Computed minimum direct gap and lattice parameter a for crystals of space group P6_3mc

The table lists the calculated minimum direct gap and lattice parameter a of 8 crystals of space group P6_3mc, obtained at the r2SCAN+D4 level with VASP. Unlike the other columns, the mean atomic mass required no calculation beyond the formula.

```
crystal   minimum direct gap (eV)  a (Å)  mean atomic mass (u)
GaInS2                       1.49  3.717                  62.2
Ga2InP3                      1.31  3.930                  57.9
Al2TeSe                      1.86  3.916                  65.1
In2TeSe                      0.60  4.180                 109.1
BiTeI                        1.56  4.369                 154.5
Ga2InAs3                     0.35  4.080                  79.8
Ga2SeS                       1.79  3.669                  62.6
Ga2TeSe                      0.87  3.926                  86.5
```

- The lattice parameter a and the mean atomic mass tended to go up together in this table.
- The tendency did not hold for Ga2InP3 and Al2TeSe. Although Ga2InP3 had the larger lattice parameter a, 3.930 Å against 3.916 Å, its mean atomic mass was lower (57.9 u against 65.1 u).
- Averaged over the 5 crystals that contain gallium, the lattice parameter a came to 3.864 Å. For the others it was 4.155 Å.
- Along the series Al2TeSe 3.916 Å, Ga2TeSe 3.926 Å, In2TeSe 4.180 Å, in which one element moved down a group of the periodic table, the lattice parameter a rose at every step.
- The largest lattice parameter a belonged to BiTeI (4.369 Å), the smallest to Ga2SeS (3.669 Å).